We calculated the minimum direct gap and electron affinity of 8 sheets that contain selenium with PBE, using GPAW, and collected the results in the table below. The geometries were taken from an earlier relaxation with rev-vdW-DF2.

\begin{tabular}{lrrr}
\hline
crystal & form & minimum direct gap (eV) & electron affinity (eV) \\
\hline
WSe2 & parallel, Se over Se & 1.62 & 3.5 \\
ZrSe2 & 2 layers & 0.94 & 5.2 \\
Sb4Te3Se3 & 2 layers & 0.41 & 4.4 \\
SnSe & 2 layers & 1.01 & 3.5 \\
ZrSn2Se6 & single layer & 0.69 & 5.5 \\
MoSe2 & 3 layers & 1.43 & 4.0 \\
PtSnP2Se6 & single layer & 0.99 & 4.2 \\
GaSe & single layer & 2.11 & 3.8 \\
\hline
\end{tabular}

Crystals with a larger minimum direct gap mostly showed a smaller electron affinity. The tendency did not hold for GaSe compared with SnSe: with a larger minimum direct gap (2.11 eV against 1.01 eV), GaSe had a larger electron affinity, 3.8 eV against 3.5 eV. The extremes of the minimum direct gap were 2.11 eV for GaSe and 0.41 eV for Sb4Te3Se3.